Point defects in crystals that contain silicon, calculated outward shift of the neighbours and defect formation energy

Listed: 7 point defects in crystals that contain silicon, with their outward shift of the neighbours and defect formation energy from PET-OMat-S calculations in UPET.

```
crystal   crystal structure                                                                                         defect  mean outward shift of neighbours (Å)  defect formation energy (eV)
BaSi2             CdI2 type                                                            Ba-on-Si antisite, cell of 54 atoms                                 0.300                           3.7
SiGe2C3                  Cm                                               Si-on-C antisite (site 3 of 3), cell of 36 atoms                                 0.283                           0.8
Si2CO6                   C2                                                             Si-on-C antisite, cell of 36 atoms                                 0.213                          -5.2
V2SiS2N2              P-6m2                                                                    S vacancy, cell of 27 atoms                                 0.103                           2.1
Si2AsP                    –                                        P-on-As antisite (site 2 of 3), sheet, cell of 36 atoms                                -0.023                          -0.2
Si4GeC3               P-43m                                                             C-on-Ge antisite, cell of 32 atoms                                -0.281                          -2.8
SiGe                  I-4m2  Ge vacancy (next to 2 Ge and 2 Si), −0.8% biaxial strain in the (001) plane, cell of 29 atoms                                -0.432                           2.5
```

Defect formation energy: maximum 3.7 eV (the Ba-on-Si antisite in BaSi2), minimum -5.2 eV (the Si-on-C antisite in Si2CO6). No clear link between outward shift of the neighbours and defect formation energy is visible here. Defects: neutral. Reference for exchanged atoms: the pure elements.